Computed formation energy and mean nearest-neighbour distance across crystals of space group I4/mmm

The table below lists the formation energy and mean nearest-neighbour distance of 16 crystals of space group I4/mmm, all calculated with PBE in VASP.

```
crystal   formation energy (eV/atom)  mean nearest-neighbour distance (Å)
Dy2TeO2                       -2.818                               2.5019
Na4LiF5                       -2.738                               2.2120
HfTi2CN2                      -1.437                               2.1297
Li4AgBr5                      -1.361                               2.7321
YPt2Si2                       -1.031                               2.5577
Hg2MoO4                       -0.972                               2.1422
EuCo2Si2                      -0.677                               2.4394
BaCrSb2                       -0.395                               3.0431
TiAl2Co                       -0.298                               2.6283
TlNi2Se2                      -0.269                               2.5849
PdBi2                         -0.207                               2.9989
CaGa2Si2                      -0.149                               2.6862
CaMnPb2                       -0.034                               3.0852
CdHg2                          0.039                               3.2073
Cu2Rh                          0.071                               2.5813
Bi4As                          0.180                               3.2211
```

Crystals with a higher formation energy tend to have a larger mean nearest-neighbour distance as well, though not in every case. The trend does not hold for Cu2Rh and BaCrSb2. Cu2Rh has a higher formation energy than BaCrSb2 (0.071 eV/atom and -0.395 eV/atom). Its mean nearest-neighbour distance of 2.5813 Å is still smaller than the 3.0431 Å of BaCrSb2. Of all entries, Dy2TeO2 has the lowest formation energy and Bi4As the highest, at -2.818 eV/atom and 0.180 eV/atom respectively.